## Calculated minimum direct gaps of crystals of three elements

Calculated with HSE06@PBE in GPAW, the minimum direct gaps of 9 crystals of three elements are collected in the table below. Relaxation of the crystal structures had been carried out with PBEsol beforehand. The mean atomic mass is not a calculated result. It follows directly from the formula.

```
crystal           minimum direct gap (eV)  mean atomic mass (u)
Zr3HfO8 (P-42m)                       6.3                    48
K3NbO8 (I-42m)                        5.3                    28
Si5PbN8 (I-4)                         3.8                    33
NaLaSe2 (R-3m)                        3.5                    80
AlGa7N8 (P3m1)                        3.4                    39
AlAgS2 (I-42d)                        3.1                    50
Al3Si6N11 (P4bm)                      2.5                    20
Al5BiP4 (I-4)                         2.1                    47
MgCd2O3 (P3m1)                        1.6                    50
```

At the top of the minimum direct gap range sits Zr3HfO8 with 6.3 eV. At the bottom is MgCd2O3 with 1.6 eV. In this set, knowing the mean atomic mass of a crystal says little about its minimum direct gap. For the 3 entries that contain oxygen, the mean minimum direct gap comes to 4.4 eV. For the rest it is 3.1 eV.